**Crystals of space group P-6m2: Young's modulus and elastic constant C33**

The following table collects the Young's modulus and elastic constant C33 for 14 crystals of space group P-6m2. Every entry comes from a calculation with SevenNet-l3i5 in SevenNet 0.13.0.

| crystal | Young's modulus (GPa) | C33 (GPa) |
|---|---|---|
| Na4CaCS | 16.8 | 55.07 |
| Ca3TiBi2C | 48.1 | 112.33 |
| GdYTe2 | 64.9 | 118.66 |
| Eu2Sc2As2C | 57.1 | 136.02 |
| Sc4AlGeC2 | 144.0 | 156.33 |
| Ti2PBr | 172.5 | 208.67 |
| Al3Cu3Ru2 | 54.7 | 209.87 |
| Sc2CuSiN4 | 61.1 | 212.34 |
| MgCo4Ge | 145.3 | 323.77 |
| TiTaCo6 | 155.8 | 329.79 |
| ZnCr4SiC2 | 141.1 | 376.62 |
| FeNiPt2 | 174.8 | 381.63 |
| TaW2N3 | 320.9 | 703.71 |
| WMo2C3 | 431.3 | 856.81 |

Now compare Young's modulus with elastic constant C33. On the whole, the crystals with a higher Young's modulus are also the ones whose elastic constant C33 is higher. An exception appears with Ti2PBr and ZnCr4SiC2. Although Ti2PBr has the higher Young's modulus (172.5 GPa against 141.1 GPa), its elastic constant C33 of 208.67 GPa is lower than the 376.62 GPa of ZnCr4SiC2.